UPET 0.3.1 calculations with PET-OMAD-S gave the Young's modulus and formation energy of the 6 crystals of space group Cm in the table.

\begin{tabular}{lrr}
\hline
crystal & Young's modulus (GPa) & formation energy (eV/atom) \\
\hline
AlGa2Sb2As & 75.69 & -0.183 \\
W3Si5Ge & 389.20 & -0.365 \\
Cd6TeSe3S2 & 40.69 & -0.547 \\
Zn3CdSeS3 & 70.46 & -0.721 \\
Ba3Pd6Sb2AsP3 & 68.39 & -0.754 \\
MgHf2ZnAl8N12 & 223.64 & -1.370 \\
\hline
\end{tabular}

Here the formation energy gives no clear indication of the Young's modulus. Of all entries, AlGa2Sb2As reaches the highest formation energy, -0.183 eV/atom, while MgHf2ZnAl8N12 has the lowest formation energy, -1.370 eV/atom.